# Results for films that contain cadmium: band gap, surface energy and ionisation energy

The following table holds 14 films that contain cadmium together with their band gap, surface energy and ionisation energy, all calculated by me with PBE in GPAW.

| crystal | crystal structure | film | band gap (eV) | surface energy (J/m²) | ionisation energy (eV) |
|---|---|---|---|---|---|
| CdO(110) | zinc blende | 10.9 Å | 0.5 | 0.69 | 5.68 |
| CdP2(010) | Pna2_1 | 5.5 Å | 0.9 | 0.62 | 4.47 |
| BaCdSbF(100) | P4/nmm | 7.0 Å | 0.5 | 0.49 | 3.24 |
| CdSiN2(11-20) | R3m | 6.3 Å | 0.7 | 0.41 | 5.25 |
| CdGeAs2(110) | I-42d | 4.3 Å | 0.9 | 0.38 | 5.30 |
| CdBiS2Br(100) | C2/m | 13.3 Å | 0.8 | 0.29 | 5.10 |
| MgCd2Se3(10-10) | P6_3mc | 7.5 Å | 1.6 | 0.28 | 5.82 |
| Cd4PbSe5(100) | Imm2 | 6.6 Å | 1.3 | 0.25 | 5.19 |
| Mg3Cd3Te2SeS3(10-10) | P31m | 13.0 Å | 1.8 | 0.24 | 5.95 |
| Zn2CdHgS4(11-20) | P3m1 | 10.0 Å | 1.5 | 0.24 | 5.89 |
| ZnCdSe2(11-20) | P3m1 | 10.5 Å | 1.5 | 0.21 | 5.73 |
| SrCdGeTe4(100) | P-42m | 4.2 Å | 1.3 | 0.15 | 5.28 |
| Cd2SnTe3(100) | I4/mmm | 4.4 Å | 1.0 | 0.14 | 5.06 |
| CdPbTeS(11-20) | R3m | 6.4 Å | 1.8 | 0.13 | 5.06 |

Split into two groups, the table gives a mean band gap of 1.6 eV for the 4 crystals that contain selenium and 1.0 eV for all others. Crystals with a larger band gap mostly have a lower surface energy. I note an exception in MgCd2Se3(10-10) and Cd2SnTe3(100): MgCd2Se3(10-10) has the larger band gap (1.6 eV, against 1.0 eV for Cd2SnTe3(100)), while its surface energy of 0.28 J/m² is higher than the 0.14 J/m² of Cd2SnTe3(100). A further exception is Mg3Cd3Te2SeS3(10-10) against SrCdGeTe4(100): Mg3Cd3Te2SeS3(10-10) has the larger band gap (1.8 eV versus 1.3 eV), but its surface energy is higher, at 0.24 J/m² compared with 0.15 J/m².